For this exercise we calculated the minimum optical phonon frequency, mean nearest-neighbour distance and Young's modulus of 7 crystals of space group Immm with SevenNet-l3i5, using SevenNet 0.13.0, and collected the results in the table.

| crystal | min. optical phonon at Γ (cm⁻¹) | mean nearest-neighbour distance (Å) | Young's modulus (GPa) |
|---|---|---|---|
| LaCr2B6 | 142.5 | 1.977 | 334.88 |
| TiNbSi2 | 115.7 | 2.622 | 61.91 |
| Sc4InN5 | 112.8 | 2.257 | 289.52 |
| Ru3WO8 | 96.7 | 1.947 | 173.65 |
| CuAg2PtSn2 | 47.4 | 2.768 | 32.27 |
| Ta2CrN3 | 46.8 | 2.111 | 171.43 |
| Mg2SnS3 | 43.2 | 2.622 | 71.47 |

Of the crystals in the table, CuAg2PtSn2 has the largest mean nearest-neighbour distance, 2.768 Å, and Ru3WO8 has the smallest, 1.947 Å. Crystals with a higher Young's modulus mostly have a smaller mean nearest-neighbour distance, although this is a tendency rather than a strict rule. A counterexample is found in LaCr2B6 and Ru3WO8: 334.88 GPa against 173.65 GPa in Young's modulus, so LaCr2B6 has the higher Young's modulus, but 1.977 Å against 1.947 Å in mean nearest-neighbour distance, so its mean nearest-neighbour distance is larger.